## Calculated surface energy, work function and mean nearest-neighbour distance for films with (010) faces

The table lists 7 films with (010) faces with their surface energy, work function and mean nearest-neighbour distance, calculated with LDA in VASP.

```json
[
  {"crystal": "Ni2SiGe(010)", "crystal structure": "Pmc2_1", "film": "11.2 Å", "surface energy (J/m²)": 2.4, "work function (eV)": 4.71, "mean nearest-neighbour distance (Å)": 2.260},
  {"crystal": "AlCoNiAs(010)", "crystal structure": "Pmc2_1", "film": "11.4 Å", "surface energy (J/m²)": 2.4, "work function (eV)": 4.75, "mean nearest-neighbour distance (Å)": 2.289},
  {"crystal": "PdPtSi2(010)", "crystal structure": "P2_1/m", "film": "7.1 Å", "surface energy (J/m²)": 1.8, "work function (eV)": 5.06, "mean nearest-neighbour distance (Å)": 2.368},
  {"crystal": "FeCoNi(010)", "crystal structure": "Imm2", "film": "5.2 Å", "surface energy (J/m²)": 3.1, "work function (eV)": 5.11, "mean nearest-neighbour distance (Å)": 2.395},
  {"crystal": "TiMoSi2(010)", "crystal structure": "P2_1/m", "film": "4.0 Å", "surface energy (J/m²)": 2.2, "work function (eV)": 4.54, "mean nearest-neighbour distance (Å)": 2.503},
  {"crystal": "RbKRe4As4(010)", "crystal structure": "C2/m", "film": "5.9 Å", "surface energy (J/m²)": 1.6, "work function (eV)": 4.09, "mean nearest-neighbour distance (Å)": 2.654},
  {"crystal": "Na3Pb2(010)", "crystal structure": "Cmmm", "film": "7.9 Å", "surface energy (J/m²)": 0.4, "work function (eV)": 3.32, "mean nearest-neighbour distance (Å)": 3.233}
]
```

Of all entries, FeCoNi(010) has the largest work function (5.11 eV) and Na3Pb2(010) has the smallest (3.32 eV). A larger work function tends to go with a higher surface energy in this table. For PdPtSi2(010) and Ni2SiGe(010), the work function is 5.06 eV and 4.71 eV, and the surface energy is 1.8 J/m² and 2.4 J/m². Here the crystal with the larger work function has the lower surface energy, against the tendency. PdPtSi2(010) and FeCoNi(010) have nearly the same work function, 5.06 eV and 5.11 eV, but clearly different surface energies, 1.8 J/m² and 3.1 J/m².